### Results for point defects in crystals that contain germanium: distance to the site's neighbours and change in volume per atom

We calculated the distance to the site's neighbours and change in volume per atom of 10 point defects in crystals that contain germanium. The calculations used MACE-MPA-0 and were run in MACE.

```
crystal     crystal structure                      defect  mean distance to neighbours (Å)  change in volume (%)
Ge2SiN4                 I-42d   O-doped, cell of 28 atoms                             1.94                   1.2
SiGeSn2O8                Cmm2  Sb-doped, cell of 24 atoms                             2.04                   1.1
Zn4Si3GeN8                P-4  Mg-doped, cell of 32 atoms                             2.08                   0.4
Si5Ge7                   P3m1                       20% P                             2.43                  -0.4
Si8Ge7C                  Amm2                    7.14% As                             2.44                  -0.3
CdGeP2                  I-42d  Se-doped, cell of 32 atoms                             2.45                   1.1
SiGe5Sn2                 P3m1                      25% In                             2.61                   0.3
MnNiGe               P6_3/mmc                    16.7% Au                             2.73                   4.9
Ta3SiGe5                   C2  Zr-doped, cell of 27 atoms                             2.81                   1.2
Ac4LiHgGe2               R-3m                    6.25% Ba                             3.43                   0.4
```

The largest change in volume per atom belongs to MnNiGe with 16.7% Au, at 4.9 %. The smallest belongs to Si5Ge7 with 20% P, at -0.4 %. Here the change in volume per atom and the distance to the site's neighbours seem unrelated. Neither tracks the other in a clear way. The mean change in volume per atom is 0.5 % for the 7 crystals that contain silicon, and 2.1 % for the others.